## Computed density of states near the Fermi level and maximum shift of a host atom of point defects in crystals that contain thorium

The following table summarizes calculated density of states near the Fermi level and maximum shift of a host atom for 18 point defects in crystals that contain thorium. The calculations employed PBEsol as implemented in the unnamed code.

\begin{tabular}{lrrrr}
\hline
crystal & crystal structure & defect & DOS within 0.4 eV of the Fermi level (states/eV per atom) & max. shift of a host atom (Å) \\
\hline
ThAl4C4 & I4/m & C vacancy, cell of 26 atoms & 0.17 & 0.233 \\
ThGeSe & I4/mmm & O interstitial, cell of 31 atoms & 0.20 & 0.677 \\
ThPd3 & P6\_3/mmc & H interstitial, cell of 33 atoms & 0.23 & 0.080 \\
ThSc3As4 & Pm-3m & Sc vacancy, cell of 31 atoms & 0.24 & 0.105 \\
Th2SbN2 & I4/mmm & Th interstitial, −2\% biaxial strain in the (001) plane, cell of 26 atoms & 0.24 & 0.629 \\
ThAl8Pd4 & I4/mmm & Al vacancy (10-fold site), cell of 25 atoms & 0.37 & 0.151 \\
ThSb2 & Cmme & B interstitial, +1.5\% biaxial strain in the (110) plane, cell of 25 atoms & 0.37 & 0.081 \\
ThPt2Si2 & P4/nmm & Th-on-Pt antisite (4-fold site), cell of 30 atoms & 0.39 & 0.303 \\
ThIr2Si2 & P4/nmm & B interstitial, cell of 31 atoms & 0.40 & 0.324 \\
ThSbTe & P4/nmm & Sb vacancy, cell of 23 atoms & 0.53 & 0.169 \\
ThCu2 & P6/mmm & Ar interstitial, cell of 37 atoms & 0.70 & 1.439 \\
ThGa & Pnma & N interstitial, cell of 33 atoms & 0.82 & 0.167 \\
ThAu & Cmcm & Au interstitial, cell of 25 atoms & 0.89 & 0.588 \\
ThNi2 & cubic Laves & B interstitial, cell of 25 atoms & 0.92 & 0.386 \\
ThRu2 & I4\_1/amd & Th-on-Ru antisite, +1\% biaxial strain in the (001) plane, cell of 24 atoms & 1.05 & 0.170 \\
Th2Ni17 & P6\_3/mmc & Ni vacancy (14-fold site), cell of 37 atoms & 1.36 & 0.198 \\
Th3Na & Cu3Au type & Th interstitial, cell of 33 atoms & 1.42 & 3.700 \\
Th3Y & Cu3Au type & Y vacancy, cell of 31 atoms & 1.63 & 0.075 \\
\hline
\end{tabular}

Among the crystals considered, the Y vacancy in Th3Y has the highest density of states near the Fermi level (1.63 states/eV per atom), while the C vacancy in ThAl4C4 has the lowest (0.17 states/eV per atom). A comparison of the density of states near the Fermi level with the maximum shift of a host atom yields no discernible pattern across this set.